# Band gap and mean nearest-neighbour distance of films with (11-20) faces

For 16 films with (11-20) faces I calculated the band gap and mean nearest-neighbour distance with WC, running the calculations in SIESTA 5.4.2. The table lists the results.

| crystal | crystal structure | film | band gap (eV) | mean nearest-neighbour distance (Å) |
|---|---|---|---|---|
| Zn2TeS(11-20) | R3m | 8.1 Å | 1.99 | 2.3903 |
| NiAuPdSn(11-20) | P3m1 | 6.0 Å | 0.00 | 2.5006 |
| Si3C(11-20) | R3m | 6.6 Å | 0.00 | 2.0009 |
| BaAgAs(11-20) | P6_3/mmc | 6.8 Å | 0.00 | 2.8126 |
| LaOF(11-20) | R-3m | 4.0 Å | 4.25 | 2.2893 |
| SnPbTeS(11-20) | R3m | 6.5 Å | 0.36 | 2.7613 |
| Ge4SnTe4S(11-20) | R3m | 6.3 Å | 0.54 | 2.6637 |
| CsBiF6(11-20) | – | 8 Å, F at the surface | 2.60 | 2.1734 |
| LuScBiSb(11-20) | R3m | 4.3 Å | 0.39 | 2.8490 |
| Si7C(11-20) | P3m1 | 3.6 Å | 0.71 | 2.1209 |
| CsBiClF5(11-20) | – | 8 Å, Cl at the surface | 1.76 | 2.2305 |
| GaInBi2(11-20) | R-3m | 4.3 Å | 0.00 | 2.8653 |
| LuF3(11-20) | P-3m1 | 3.9 Å | 7.10 | 2.1378 |
| In2PN(11-20) | P3m1 | 3.9 Å | 1.73 | 2.1835 |
| Si2GeC(11-20) | P3m1 | 3.4 Å | 0.00 | 1.9396 |
| MgZn2N2(11-20) | P-3m1 | 9.9 Å | 0.40 | 1.9471 |

Across this table, the band gap shows no clear dependence on the mean nearest-neighbour distance. The mean band gap comes to 3.93 eV over the 4 crystals that contain fluorine, and to 0.51 eV over all others. Si7C(11-20) and LuF3(11-20) have nearly the same mean nearest-neighbour distance (2.1209 Å and 2.1378 Å), but clearly different band gap: 0.71 eV against 7.10 eV.